Calculated transverse speed of sound, Young's modulus, Poisson's ratio and longitudinal speed of sound of crystals of space group P4/mmm

This table gives transverse speed of sound, Young's modulus, Poisson's ratio and longitudinal speed of sound for 9 crystals of space group P4/mmm. The values are not measured. They were calculated with AM05, using VASP.

| crystal | transverse speed of sound (km/s) | Young's modulus (GPa) | Poisson's ratio | longitudinal speed of sound (km/s) |
|---|---|---|---|---|
| Li2MgHg | 1.9 | 50 | 0.244 | 3.317 |
| In2Pd | 1.6 | 62 | 0.370 | 3.492 |
| SrMgTe2 | 2.2 | 57 | 0.250 | 3.801 |
| SrMgS2 | 3.5 | 94 | 0.233 | 5.858 |
| Sr2TiPbO6 | 3.6 | 206 | 0.268 | 6.344 |
| AlRu2Ge | 3.5 | 300 | 0.292 | 6.447 |
| ScH2F | 3.4 | 55 | 0.335 | 6.796 |
| SrMgO2 | 4.1 | 178 | 0.227 | 6.924 |
| HfNbC2 | 4.5 | 519 | 0.202 | 7.360 |

The highest transverse speed of sound in the table belongs to HfNbC2 (4.5 km/s), and the lowest to In2Pd (1.6 km/s). The transverse speed of sound and the longitudinal speed of sound tend to rise together: a higher transverse speed of sound usually goes with a higher longitudinal speed of sound. The tendency does not hold for Sr2TiPbO6 and ScH2F. For Sr2TiPbO6, the transverse speed of sound is 3.6 km/s and the longitudinal speed of sound is 6.344 km/s. For ScH2F, they are 3.4 km/s and 6.796 km/s. So Sr2TiPbO6 has the higher transverse speed of sound but the lower longitudinal speed of sound.